The table below listed the transverse speed of sound, Young's modulus and elastic constant C44 of 6 crystals of space group R-3m, all calculated with PET-OMat-S in UPET.

| crystal | transverse speed of sound (km/s) | Young's modulus (GPa) | C44 (GPa) |
|---|---|---|---|
| TaVB2 | 3.9 | 361.6 | 188 |
| InPb | 0.9 | 18.6 | 5 |
| Zr5SiN8 | 3.7 | 203.1 | 59 |
| CoNiTe2 | 1.5 | 52.2 | 45 |
| Ac4CdHgGe2 | 1.2 | 37.4 | 12 |
| RbBiTe2 | 1.6 | 35.9 | 16 |

The highest elastic constant C44 in the table belonged to TaVB2, at 188 GPa, while InPb had the lowest elastic constant C44, at 5 GPa. Crystals with a higher Young's modulus mostly had a higher elastic constant C44 as well, though the tendency was not strict. This did not hold for Ac4CdHgGe2 and RbBiTe2. Although the Young's modulus was higher for Ac4CdHgGe2 (37.4 GPa) than for RbBiTe2 (35.9 GPa), the elastic constant C44 of Ac4CdHgGe2 (12 GPa) was lower than that of RbBiTe2 (16 GPa).